# Table of density and band gap for a set of crystals of space group Pm that contain phosphorus

Here are 13 crystals of space group Pm that contain phosphorus with their density and band gap. Every value was computed with r2SCAN, and the runs were done in VASP.

| crystal | density (g/cm³) | band gap (eV) |
|---|---|---|
| Al2GaIn5Sb5P3 | 5.0 | 0.0 |
| AlGa2InSb3P | 5.0 | 0.0 |
| AlInSbP | 4.5 | 0.5 |
| Al4PN3 | 3.0 | 1.1 |
| Al2In2Sb2AsP | 4.7 | 0.4 |
| AlGa2In5Sb5P3 | 5.1 | 0.0 |
| In2AsP | 5.1 | 0.5 |
| CuAg3P4Se4 | 5.2 | 0.0 |
| B4PN3 | 3.3 | 1.3 |
| Al5In3Sb3As2P3 | 4.3 | 0.5 |
| Al7InSb3As2P3 | 3.8 | 0.8 |
| Ga6Sb3AsP2 | 5.1 | 0.0 |
| AlGa2BP2N2 | 4.1 | 0.3 |

On the whole, the band gap and the density run against each other: where the band gap is larger, the density tends to be lower. An exception to this trend shows up with In2AsP and AlGa2BP2N2. Although In2AsP has the larger band gap of the two (0.5 eV against 0.3 eV), its density is higher, at 5.1 g/cm³ against 4.1 g/cm³. For the 3 entries that contain nitrogen, the mean density comes to 3.5 g/cm³, while the remaining crystals average 4.8 g/cm³.